**Computed formation energy, density and net spin moment per atom across crystals that contain manganese**

The following table gives formation energy, density and net spin moment per atom for each of 9 crystals that contain manganese, as calculated at the PBEsol level in Quantum ESPRESSO.

```json
[
  {"crystal": "MnBiO3", "structure": "R3", "formation energy (eV/atom)": -1.4602, "density (g/cm³)": 8.709, "net moment per atom (μB)": 0.20},
  {"crystal": "MnCoGe", "structure": "P6_3/mmc", "formation energy (eV/atom)": -0.2128, "density (g/cm³)": 8.787, "net moment per atom (μB)": 0.98},
  {"crystal": "MnFe2Co", "structure": "Immm", "formation energy (eV/atom)": 0.0485, "density (g/cm³)": 8.589, "net moment per atom (μB)": 2.01},
  {"crystal": "Mn3Ni5", "structure": "Im-3m", "formation energy (eV/atom)": 0.0257, "density (g/cm³)": 8.363, "net moment per atom (μB)": 1.74},
  {"crystal": "MnCo2Si", "structure": "Heusler", "formation energy (eV/atom)": -0.4525, "density (g/cm³)": 7.761, "net moment per atom (μB)": 1.25},
  {"crystal": "MnCoAs", "structure": "P4/nmm", "formation energy (eV/atom)": -0.2330, "density (g/cm³)": 8.279, "net moment per atom (μB)": 1.04},
  {"crystal": "Mn6AlCuC2", "structure": "P4/mmm", "formation energy (eV/atom)": -0.0838, "density (g/cm³)": 6.883, "net moment per atom (μB)": 1.04},
  {"crystal": "Mn2AlCu", "structure": "Pmmm", "formation energy (eV/atom)": 0.0098, "density (g/cm³)": 6.716, "net moment per atom (μB)": 1.36},
  {"crystal": "Mn3Al2Co3N2", "structure": "Pmmm", "formation energy (eV/atom)": -0.4129, "density (g/cm³)": 6.981, "net moment per atom (μB)": 0.15}
]
```

At the upper end of the formation energy column stands MnFe2Co with 0.0485 eV/atom. At the lower end stands MnBiO3 with −1.4602 eV/atom. When the crystals are compared pairwise, the one with the higher formation energy mostly has the larger net spin moment per atom too. Not every pair follows the rule. For MnCoGe the formation energy is −0.2128 eV/atom and for MnCo2Si it is −0.4525 eV/atom, yet the net spin moment per atom of MnCoGe (0.98 μB) is smaller than that of MnCo2Si (1.25 μB).